I used SIESTA with LDA+U to calculate the band gaps for 10 crystals that contain titanium. The table gives the values I obtained. The atomic positions and cell shapes come from a relaxation that I had done before with PBEsol. The column with the mean atomic mass only depends on the formula, so it is not a calculated result.

| crystal | band gap (eV) | mean atomic mass (u) |
|---|---|---|
| HfTiSi2O8 (I-4m2) | 2.838 | 34 |
| MgTiO3 (R-3) | 3.912 | 24 |
| Ti2AlAuO6 (Pmm2) | 1.424 | 42 |
| ZrTi2Pb3O9 (Pmm2) | 2.377 | 64 |
| CaTi2PbO6 (Pmm2) | 2.830 | 44 |
| ZrTiPb2O6 (I4/m) | 2.234 | 65 |
| ZrTiO4 (P2/c) | 3.025 | 34 |
| TiO2 (P3_121) | 3.812 | 27 |
| Ba2ZrTiO6 (P4mm) | 2.606 | 51 |
| Ba2CaTi4PbO12 (I4/mmm) | 2.087 | 45 |

I found the largest band gap for MgTiO3, at 3.912 eV, while the smallest belongs to Ti2AlAuO6, at 1.424 eV. There is a rough trend in the table. The crystals with a larger band gap usually have a lower mean atomic mass. I noticed at least one case that does not fit. With 2.377 eV, the band gap of ZrTi2Pb3O9 is larger than the 1.424 eV of Ti2AlAuO6, but the mean atomic mass of ZrTi2Pb3O9 is higher, at 64 u against 42 u.